Calculated volume per atom and density of crystals of four elements

For 19 crystals of four elements we tabulate the volume per atom and density. These are computed results, obtained with PBE using the unnamed plane-wave code. The column of mean atomic masses needs no calculation, since it comes straight from the formula. PBE usually gives volumes slightly larger than measured ones, and so densities that are slightly too low.

| crystal | volume per atom (Å³) | mean atomic mass (u) | density (g/cm³) |
|---|---|---|---|
| Mg4Zn3Be5S12 (P1) | 18.5 | 30.13 | 2.70 |
| Al4BSbP2 (P3m1) | 21.4 | 37.81 | 2.93 |
| Al4BSbP2 (P-42m) | 20.9 | 37.81 | 3.00 |
| ScAlC2N2 (C2/m) | 10.6 | 20.66 | 3.22 |
| MgSiH2O4 (Pm) | 7.5 | 14.80 | 3.29 |
| BaGaSiCl (P4/mmm) | 33.6 | 67.65 | 3.34 |
| Rb2InAgCl6 (Fm-3m) | 29.4 | 60.63 | 3.42 |
| ZnCd2Se2S (P6/mmm) | 35.9 | 80.03 | 3.71 |
| ScBiTe3S (P4mm) | 47.4 | 111.47 | 3.90 |
| ScGa2AsP2 (P4/mmm) | 21.7 | 53.55 | 4.10 |
| Rb2NbTlF6 (Fm-3m) | 22.0 | 58.22 | 4.40 |
| AlIn2As2P (I4/mmm) | 26.8 | 72.91 | 4.51 |
| ScAl2Sb2As (Cmmm) | 25.5 | 69.56 | 4.54 |
| YTiGeAs3 (Cmmm) | 25.3 | 72.36 | 4.75 |
| SrScZn4B2 (P4mm) | 18.0 | 51.96 | 4.80 |
| Sc3In5N4O4 (P1) | 16.0 | 51.81 | 5.36 |
| LiTaBe2N3 (P4/mmm) | 10.2 | 35.42 | 5.76 |
| BaZnSbF (P4/nmm) | 24.7 | 85.87 | 5.77 |
| Cu5Rh8RuOs2 (P1) | 13.5 | 101.41 | 12.46 |

Of the crystals listed, ScBiTe3S has the largest volume per atom (47.4 Å³) and MgSiH2O4 the smallest (7.5 Å³). The mean atomic mass and the volume per atom tend to rise together: a higher mean atomic mass mostly goes with a larger volume per atom. Compare Cu5Rh8RuOs2 with Rb2InAgCl6. The mean atomic mass is 101.41 u for Cu5Rh8RuOs2 and 60.63 u for Rb2InAgCl6, so Cu5Rh8RuOs2 has the higher mean atomic mass, but its volume per atom is smaller: 13.5 Å³ against 29.4 Å³. The 3 crystals that contain sulfur have a mean volume per atom of 33.9 Å³, the others a mean of 20.4 Å³.